This memo covers 9 crystals that contain antimony. Their densities of states near the Fermi level were calculated with VASP using r2SCAN, and the results are tabulated below. The geometries used here are those obtained from an earlier relaxation with PBEsol. The mean atomic mass column comes from the formula alone and involves no calculation.

```
crystal     structure  DOS within 0.2 eV of the Fermi level (states/eV per atom)  mean atomic mass (u)
AlIn2Sb3        P-3m1                                                       0.54                   104
Cu3AuSb4         P2/m                                                       0.40                   109
Cd3SbAs          Cmme                                                       0.23                   107
GeSnSb2         I-42d                                                       0.50                   109
CuAuSb2         P-3m1                                                       0.41                   126
GaIn2SbAs2       P3m1                                                       0.04                    95
Zr4Al2SbP          Pm                                                       0.30                    71
GaNi2Sb        Pmn2_1                                                       0.29                    77
Sc2B2SbP3        Fmm2                                                       0.54                    41
```

Although the mean atomic mass of Cd3SbAs (107 u) is close to that of GeSnSb2 (109 u), their densities of states near the Fermi level differ markedly: 0.23 states/eV per atom against 0.50 states/eV per atom. No clear trend links mean atomic mass with density of states near the Fermi level across these crystals.